**Fermi velocity and density of states near the Fermi level in crystals of two elements**

For 8 crystals of two elements, the Fermi velocity and density of states near the Fermi level given below were obtained from vdW-DF2 calculations performed in SIESTA 5.4.2. Structural relaxation preceded the calculations and was carried out with LDA. The mean atomic mass requires no calculation, since it is fixed by the chemical formula.

| crystal | structure | mean Fermi velocity (×10⁵ m/s) | DOS within 0.2 eV of the Fermi level (states/eV per atom) | mean atomic mass (u) |
|---|---|---|---|---|
| FeRu | Cmmm | 4.0 | 1.27 | 78 |
| FeRh | Cmmm | 3.8 | 1.23 | 79 |
| CoPd | P-3m1 | 4.0 | 0.78 | 83 |
| FePd | P4/mmm | 5.1 | 0.59 | 81 |
| MoAs | NiAs type | 5.3 | 0.50 | 85 |
| SeS | P4/mmm | 14.4 | 0.48 | 56 |
| MoN | NiAs type | 7.0 | 0.47 | 55 |
| MoP | NiAs type | 5.9 | 0.43 | 63 |

A higher Fermi velocity generally goes with a lower density of states near the Fermi level in this set. SeS and MoP run counter to this trend. The Fermi velocity is 14.4 ×10⁵ m/s for SeS and 5.9 ×10⁵ m/s for MoP, whereas the density of states near the Fermi level is 0.48 states/eV per atom and 0.43 states/eV per atom, so that the density of states near the Fermi level of SeS is higher despite its higher Fermi velocity.

Along MoN 0.47 states/eV per atom, MoP 0.43 states/eV per atom, MoAs 0.50 states/eV per atom, where one element descends its group in the periodic table, the density of states near the Fermi level shows no uniform direction. For the 3 crystals that contain iron, the density of states near the Fermi level averages 1.03 states/eV per atom. The other crystals average 0.53 states/eV per atom. With 1.27 states/eV per atom, FeRu shows the highest density of states near the Fermi level of the crystals listed, whereas MoP shows the lowest density of states near the Fermi level, 0.43 states/eV per atom.